Point defects in crystals that contain selenium, calculated maximum gap near the Fermi level, change in volume per atom and distance to the site's neighbours

Calculated values (PBE+D3(BJ), VASP 6.6.1) of the maximum gap near the Fermi level, change in volume per atom and distance to the site's neighbours are tabulated for 10 point defects in crystals that contain selenium.

| crystal | crystal structure | defect | max. gap near the Fermi level (eV) | change in volume (%) | mean distance to neighbours (Å) |
|---|---|---|---|---|---|
| WMo3Se2S6 | Cm | Ta-doped, cell of 24 atoms | 0.482 | 0.51 | 2.47 |
| MoSe2 | P6_3/mmc | S-doped, cell of 24 atoms | 0.724 | -0.73 | 2.40 |
| Bi2Te2Se | P2/m | 12.5% I | 0.228 | 1.42 | 3.33 |
| In2SeS | P3m1 | Al-doped, cell of 32 atoms | 0.593 | -1.11 | 2.51 |
| W3MoSe8 | Pmm2 | 6.25% Br | 0.589 | -0.23 | 2.62 |
| WMoSeS3 | P3m1 | 8.33% Cl | 0.491 | -0.10 | 2.52 |
| PtSnSe2S2 | P2/m | Al-doped, cell of 24 atoms | 0.345 | -1.29 | 2.52 |
| InBi3Se3S3 | Cm | Cl-doped, cell of 30 atoms | 0.345 | 0.78 | 3.14 |
| Mo2Se3S | Pmn2_1 | Cl-doped, cell of 24 atoms | 0.570 | -0.88 | 2.50 |
| Sn2SeS3 | P3m1 | 12.5% Al | 0.364 | -1.91 | 2.53 |

The maximum gap near the Fermi level ranges from 0.228 eV for Bi2Te2Se with 12.5% I to 0.724 eV for S-doped MoSe2. Where the maximum gap near the Fermi level is larger, the distance to the site's neighbours is mostly smaller. Against the tendency, the distance to the site's neighbours of W3MoSe8 with 6.25% Br is larger than that of Ta-doped WMo3Se2S6 (2.62 Å against 2.47 Å), although W3MoSe8 with 6.25% Br has the larger maximum gap near the Fermi level (0.589 eV against 0.482 eV). Mean maximum gap near the Fermi level: 0.571 eV for the 5 crystals that contain molybdenum, 0.375 eV for all others.